**Computed density, mean nearest-neighbour distance and net spin moment per atom of selected crystals that contain tin**

Using VASP 6.6.1 at the TPSS level, we calculated the density, mean nearest-neighbour distance and net spin moment per atom of 7 crystals that contain tin. The values are listed below. Calculations of this kind do not tell us whether all of these crystals can actually be made, and some of them exist only on paper.

```
crystal,structure,density (g/cm³),mean nearest-neighbour distance (Å),net moment per atom (μB)
CoCu2SnSe4,C2,5.6,2.4332,0.00
CoCu2SnTe4,C2,6.0,2.5980,0.00
YMn6Ge4Sn2,P-6m2,8.0,2.6276,0.92
YMn6Sn6,P6/mmm,8.3,2.7437,0.99
MnNi2Sn,Heusler,9.0,2.5924,1.01
MnAg2Sn,Heusler,8.9,2.8630,1.05
MnRh2Sn,Heusler,10.4,2.7032,1.21
```

There is a general tendency for the net spin moment per atom to rise with the density: a higher density mostly goes with a larger net spin moment per atom. MnNi2Sn and MnAg2Sn go against this tendency. The density is higher for MnNi2Sn (9.0 g/cm³) than for MnAg2Sn (8.9 g/cm³), whereas the net spin moment per atom of MnNi2Sn, 1.01 μB, is smaller than that of MnAg2Sn, 1.05 μB.